The values in the table are not measured but calculated: distance to the site's neighbours, substitution energy and change in volume per atom for 11 nitrogen-doped crystals, obtained with MACE-MPA-0 in MACE.

```
crystal    crystal structure                                                             defect  mean distance to neighbours (Å)  substitution energy (eV)  change in volume (%)
AgSbS                   Pnma                                          N-doped, cell of 24 atoms                           2.1670                       2.3                 -3.02
NiAsSe                 P2_13                                          N-doped, cell of 24 atoms                           2.1797                       3.0                 -2.97
In2Ni3Se2               R-3m                                          N-doped, cell of 28 atoms                           1.8732                       1.6                 -2.87
YB2                   P6/mmm  N-doped, −1% biaxial strain in the (0001) plane, cell of 24 atoms                           1.9808                       0.7                 -0.71
ZrHfC2                  R-3m                                          N-doped, cell of 28 atoms                           2.3485                      -2.1                 -0.67
LaSc2RuO6                 R3                                          N-doped, cell of 40 atoms                           2.1001                       3.4                 -0.14
Ba2ScTaO6             P4/mmm                                          N-doped, cell of 40 atoms                           1.8890                       4.4                  0.16
Mg3ZnO4                Pm-3m                                          N-doped, cell of 32 atoms                           2.1132                       5.1                  0.54
Sn3Te2Se               P-3m1                                          N-doped, cell of 24 atoms                           2.9055                       2.3                  0.78
Mg2TiO4                 Imma                                          N-doped, cell of 28 atoms                           2.0253                       5.0                  1.03
RbTlO                 P4/nmm                                          N-doped, cell of 24 atoms                           2.0979                       5.1                  3.34
```

In this set, no crystal has a distance to the site's neighbours above that of N-doped Sn3Te2Se (2.9055 Å), and none has one below that of N-doped In2Ni3Se2 (1.8732 Å). Knowing the distance to the site's neighbours of a crystal here tells us little about its substitution energy.

The defect energies assume that atoms are exchanged with the pure elements, and the defects carry no charge.